The values of minimum direct gap and density in the table come from PBEsol calculations in VASP on 7 crystals of space group R-3m.

```
crystal     minimum direct gap (eV)  density (g/cm³)
Hf5GeN8                         0.8             10.2
InCo3PbS2                       0.2              8.6
YIn3N4                          0.8              7.8
Zn2GaIn3O8                      1.4              6.6
Zr3N4                           1.0              6.5
RbClF2                          3.5              3.5
TiGeO4                          4.1              2.3
```

A higher density tends to go with a smaller minimum direct gap in this set. Hf5GeN8 and InCo3PbS2 run against this tendency: Hf5GeN8 has the higher density of the two (10.2 g/cm³ against 8.6 g/cm³), yet its minimum direct gap, 0.8 eV, is larger than that of InCo3PbS2, 0.2 eV.